### Calculated density of states near the Fermi level, energy above the bulk and mean nearest-neighbour distance for sheets that contain tin

Below are calculated values of the density of states near the Fermi level, energy above the bulk and mean nearest-neighbour distance for 7 sheets that contain tin, obtained with LDA in CP2K 2026.2.

| crystal | form | DOS within 0.2 eV of the Fermi level (states/eV per atom) | energy above the bulk (J/m²) | mean nearest-neighbour distance (Å) |
|---|---|---|---|---|
| TiSnS4 | single layer | 0.17 | 0.29 | 2.436 |
| VSnS4 | single layer | 0.44 | 0.36 | 2.378 |
| SiSnTe2S2 | 2 layers | 0.33 | 0.22 | 2.490 |
| TiSnSe4 | single layer | 0.21 | 0.23 | 2.564 |
| ZrSnS4 | 2 layers | 0.13 | 0.27 | 2.528 |
| ZrSnSe4 | single layer | 0.21 | 0.22 | 2.665 |
| MoSnS4 | 2 layers | 0.33 | 0.43 | 2.421 |

On the whole, crystals with a higher energy above the bulk tend to have a smaller mean nearest-neighbour distance, although the trend is not without exceptions. TiSnSe4 and SiSnTe2S2 go against this tendency: with an energy above the bulk of 0.23 J/m², TiSnSe4 exceeds SiSnTe2S2 (0.22 J/m²) in this respect, yet its mean nearest-neighbour distance, 2.564 Å, is larger than that of SiSnTe2S2, 2.490 Å.